The table lists the volume per atom and band gap of 6 crystals that contain sodium, calculated with PBE in SIESTA. The mean atomic mass is included for reference. It is derived from the formula rather than from the calculations.

| crystal | structure | volume per atom (Å³) | band gap (eV) | mean atomic mass (u) |
|---|---|---|---|---|
| Na4CaCS | P-6m2 | 22.417 | 0.000 | 25 |
| Na2ZnGe | Cmcm | 23.085 | 0.000 | 46 |
| NaBi | P4/mmm | 29.519 | 0.000 | 116 |
| Na3SbS4 | I-43m | 23.994 | 1.624 | 40 |
| Na2WS4 | spinel | 25.151 | 1.728 | 51 |
| Na3TaS4 | I-43m | 23.365 | 2.171 | 47 |

Within this set, the band gap gives no useful indication of the volume per atom.